**Formation energy and mean nearest-neighbour distance computed for crystals that contain rhodium**

Calculations with PBEsol in VASP 6.6.1 yielded the formation energy and mean nearest-neighbour distance of 14 crystals that contain rhodium, which are listed below.

| crystal | formation energy (eV/atom) | mean nearest-neighbour distance (Å) |
|---|---|---|
| RhP2 (P2_1/c) | -0.46 | 2.248 |
| AlCo2Rh (R-3m) | -0.07 | 2.492 |
| CoNi2RhRu (Cm) | 0.08 | 2.497 |
| Al4CuRh (P4/mmm) | -0.35 | 2.519 |
| AlCuRh (Fmmm) | -0.18 | 2.467 |
| Co4Rh (I4/m) | 0.06 | 2.454 |
| Al2PtRh (C2/m) | -0.76 | 2.579 |
| PdRh5 (P-3m1) | 0.02 | 2.661 |
| Co6Rh (Cmcm) | 0.29 | 2.305 |
| NbRh3 (Cu3Au type) | -0.55 | 2.718 |
| PtRh5B6 (R32) | -0.36 | 2.081 |
| Al5NiCu2Rh2 (C2/m) | -0.58 | 2.455 |
| Ba3NbRhO7 (I4mm) | -2.49 | 2.163 |
| RhSn (P2_13) | -0.50 | 2.686 |

Within this set, the formation energy does not vary in any consistent way with the mean nearest-neighbour distance. The 4 crystals that contain cobalt have a mean formation energy of 0.09 eV/atom, compared with -0.62 eV/atom for the remainder.